### Calculated shear modulus, elastic constant C33 and minimum optical phonon frequency of crystals of space group P3m1 that contain phosphorus

Listed here are 10 crystals of space group P3m1 that contain phosphorus with their shear modulus, elastic constant C33 and minimum optical phonon frequency. The values come from calculations with PET-MAD-S 1.6, run in UPET 0.3.1.

| crystal | shear modulus (GPa) | C33 (GPa) | min. optical phonon at Γ (cm⁻¹) |
|---|---|---|---|
| B2PN | 162.35 | 667.43 | 300.1 |
| Al3In3PN5 | 56.95 | 276.08 | 46.3 |
| Al2PN | 67.54 | 275.06 | 170.3 |
| Ga2PN | 62.11 | 258.06 | 102.1 |
| Ga3P2N | 58.15 | 226.55 | 77.1 |
| In2PN | 35.98 | 176.36 | 68.6 |
| Al6AsP5 | 46.32 | 158.91 | 57.8 |
| AlGa3Sb2P2 | 36.72 | 140.08 | 42.7 |
| Mg2PI | 20.88 | 95.92 | 70.8 |
| Cd2PI | 9.11 | 28.29 | 33.3 |

The shear modulus and the minimum optical phonon frequency mostly rise together in this table. Al3In3PN5 runs against this tendency: its shear modulus of 56.95 GPa is higher than that of Mg2PI (20.88 GPa), yet its minimum optical phonon frequency, 46.3 cm⁻¹, is lower than the 70.8 cm⁻¹ of Mg2PI.